## Calculated minimum optical phonon frequency and density of crystals of space group I-4m2

Calculations with MACE-MPA-0+D3(BJ) in MACE 0.3.16 give the minimum optical phonon frequency and density for the 16 crystals of space group I-4m2 in the table below. The mean atomic mass column is read off the formula of each crystal and was not calculated.

```
crystal,min. optical phonon at Γ (cm⁻¹),mean atomic mass (u),density (g/cm³)
B3AsP2,192.95,28.2,3.90
ScNbSi2O8,133.23,26.8,4.18
Mg2Zn3O5,94.43,32.5,4.48
BaCaCu4O4,-135.51,49.6,5.54
Al3AsP2,113.14,36.3,2.88
LaNbSi2O8,87.39,34.7,4.78
Hf2SiPbO8,-41.16,60.0,8.04
ZrTiO4,-145.74,33.8,4.26
ZrSiO4,115.51,30.6,4.36
YNbSi2O8,115.30,30.5,4.46
Sn2CO2,98.54,56.3,6.30
BaCu4PbO4,-128.61,66.3,7.02
YTaO4,38.69,55.6,6.17
Ga3Sb2As,53.76,87.9,5.47
Si4SnC5,126.50,29.1,4.27
LuTaO4,67.55,70.0,8.15
```

Of all the crystals in the table, B3AsP2 has the highest minimum optical phonon frequency, 192.95 cm⁻¹, and ZrTiO4 the lowest, -145.74 cm⁻¹. If we compare two crystals, the one with the higher mean atomic mass will in most cases have the lower minimum optical phonon frequency. One exception: LuTaO4 has a higher mean atomic mass than ZrTiO4 (70.0 u against 33.8 u), while its minimum optical phonon frequency is higher (67.55 cm⁻¹ against -145.74 cm⁻¹). A clear trend appears in ScNbSi2O8 133.23 cm⁻¹, YNbSi2O8 115.30 cm⁻¹, LaNbSi2O8 87.39 cm⁻¹: as one element moves down its group, the minimum optical phonon frequency goes down at each step.

The table lists the phonon frequencies of the structure. Any frequency shown with a minus sign is in fact imaginary, and its presence means that this form of the structure is not stable.